This page gathers density of states near the Fermi level and work function for 10 films that contain oxygen. None of these numbers are measured. They come from PBEsol calculations run in CP2K. Before running these calculations, we relaxed all structures with r2SCAN.

```
crystal	crystal structure	film	DOS within 0.2 eV of the Fermi level (states/eV per atom)	work function (eV)
Ba2IrO4(001)	I4/mmm	6.6 Å	0.5	2.070
Ba2PdO3(001)	Immm	19.8 Å	0.2	2.259
LiTiO2(001)	I4_1/amd	6.3 Å	0.3	2.364
NbO2(100)	C2/m	12.2 Å	0.4	2.873
Zr3O2(10-11)	R-3c	9.2 Å	0.6	3.003
Sr2AlO4(001)	I4/mmm	12.4 Å	1.1	4.114
Pt3O4(111)	Pm-3n	8.1 Å	0.9	5.490
InAuO2(10-10)	R-3m	5.7 Å	0.7	5.768
AuO(001)	C2/c	7.7 Å	0.8	5.871
TiRuO4(100)	P-42_1m	9.3 Å	0.7	6.290
```

The work function ranges from 2.070 eV for Ba2IrO4(001) up to 6.290 eV for TiRuO4(100). Crystals with a higher density of states near the Fermi level tend to have a larger work function as well, though not in every case. The tendency does not hold for Sr2AlO4(001) and TiRuO4(100). The density of states near the Fermi level of Sr2AlO4(001) is 1.1 states/eV per atom and that of TiRuO4(100) is 0.7 states/eV per atom, but the work function of Sr2AlO4(001) (4.114 eV) is smaller than that of TiRuO4(100) (6.290 eV).